# Crystals of space group P-4m2 that contain oxygen and their band gaps

The following table gathers calculated band gaps for 12 crystals of space group P-4m2 that contain oxygen. The calculations were performed in VASP at the mBJ level. All structures had been relaxed beforehand at the PBEsol level. Unlike the other columns, the mean atomic mass is fixed by the formula alone and was not calculated.

\begin{tabular}{lrr}
\hline
crystal & band gap (eV) & mean atomic mass (u) \\
\hline
HfV3O8 & 0.0 & 38.3 \\
Mn2SeO & 0.6 & 51.2 \\
Zr2HfGeO8 & 2.5 & 46.8 \\
Y2TaNbO8 & 2.7 & 48.3 \\
YTaO4 & 3.9 & 55.6 \\
ZrHf2SnO8 & 4.2 & 57.9 \\
TaAlO4 & 4.4 & 45.3 \\
Li4Ti2SiGeO10 & 4.8 & 21.3 \\
ZrHfO4 & 5.4 & 55.6 \\
ZrHf3O8 & 5.5 & 62.9 \\
Li4Zr2SiGeO10 & 5.8 & 26.2 \\
Li4Hf2SiGeO10 & 6.6 & 35.9 \\
\hline
\end{tabular}

The band gap ranges from 0.0 eV for HfV3O8 to 6.6 eV for Li4Hf2SiGeO10. Knowing the band gap of a crystal in this set would tell one little about its mean atomic mass. Down the group, the band gap increases steadily: Li4Ti2SiGeO10 4.8 eV, Li4Zr2SiGeO10 5.8 eV, Li4Hf2SiGeO10 6.6 eV.